## Computed transverse speed of sound, formation energy and shear modulus for crystals of space group Pm that contain tin

Listed below are the transverse speed of sound, formation energy and shear modulus of 7 crystals of space group Pm that contain tin, as calculated with PET-OMat-S using UPET.

| crystal | transverse speed of sound (km/s) | formation energy (eV/atom) | shear modulus (GPa) |
|---|---|---|---|
| ScZnAlSnN4 | 3.604 | -0.73 | 64 |
| HfSi2GeSn2N8 | 2.990 | -0.49 | 50 |
| V3Co3Si2GeSn | 2.956 | -0.26 | 58 |
| Nb3Co3Si2GeSn | 2.692 | -0.30 | 54 |
| Ni3Sn2BiSb | 1.996 | -0.15 | 37 |
| CoAgPdSn | 1.577 | -0.02 | 25 |
| AgAuPdSn | 1.270 | -0.22 | 19 |

Of the crystals listed, CoAgPdSn has the highest formation energy (-0.02 eV/atom) and ScZnAlSnN4 the lowest formation energy (-0.73 eV/atom). The formation energies and transverse speeds of sound in the table are broadly anticorrelated: crystals with a higher formation energy mostly show a lower transverse speed of sound. An exception to this trend is V3Co3Si2GeSn: its formation energy is higher than that of Nb3Co3Si2GeSn (-0.26 eV/atom vs -0.30 eV/atom), yet its transverse speed of sound is higher (2.956 km/s vs 2.692 km/s). A mean formation energy of -0.19 eV/atom is obtained for the 3 crystals that contain cobalt, compared with -0.40 eV/atom for the rest.